In the table that follows, 7 crystals that contain silver are listed together with their volume per atom, density and density of states near the Fermi level, as calculated with vdW-DF-C09 in SIESTA. The mean atomic mass is included for comparison. It is obtained from the formula rather than from the calculations.

\begin{tabular}{lrrrrr}
\hline
crystal & structure & volume per atom (Å³) & mean atomic mass (u) & density (g/cm³) & DOS within 0.2 eV of the Fermi level (states/eV per atom) \\
\hline
InCuAgIr & Pmmm & 15.65 & 120 & 12.7 & 0.28 \\
InAg3 & Cu3Au type & 17.80 & 110 & 10.2 & 0.29 \\
CuAg2 & I4/mcm & 15.42 & 93 & 10.0 & 0.30 \\
NbAg5Sn2 & Pmm2 & 18.51 & 109 & 9.8 & 0.54 \\
TiAg & P4/nmm & 16.73 & 78 & 7.7 & 0.47 \\
InAg2IN2 & I-4m2 & 17.60 & 81 & 7.6 & 0.34 \\
NbAgP2 & R-3m & 16.77 & 66 & 6.5 & 0.37 \\
\hline
\end{tabular}

As a rule, though not without exceptions, the crystals with the higher densities of states near the Fermi level are those with the lower densities. The tendency does not hold for NbAg5Sn2 and InAg2IN2. Here NbAg5Sn2 has the higher density of states near the Fermi level (0.54 states/eV per atom, against 0.34 states/eV per atom for InAg2IN2), but its density, 9.8 g/cm³, is higher than the 7.6 g/cm³ found for InAg2IN2. Among the crystals listed, NbAg5Sn2 has the highest density of states near the Fermi level, at 0.54 states/eV per atom, whereas the lowest density of states near the Fermi level, 0.28 states/eV per atom, belongs to InCuAgIr.